Data set on crystals with the rock-salt structure, with maximum atomic spin moments

This entry records maximum atomic spin moments of 7 crystals with the rock-salt structure. The values were calculated with LAK, using VASP 6.6.1. Before these calculations, the structures had been relaxed with PBEsol. The mean atomic mass was not calculated but followed from the formula.

| crystal | mean atomic mass (u) | max. spin moment of an atom (μB) |
|---|---|---|
| HoN | 89.47 | 3.87 |
| NiO | 37.35 | 1.71 |
| GdN | 85.63 | 6.75 |
| CrN | 33.00 | 2.79 |
| MnO | 35.47 | 4.52 |
| CoO | 37.47 | 2.70 |
| FeO | 35.92 | 3.70 |

In maximum atomic spin moment, the table spanned 1.71 μB (NiO) to 6.75 μB (GdN). No clear relation between maximum atomic spin moment and mean atomic mass was found in this table.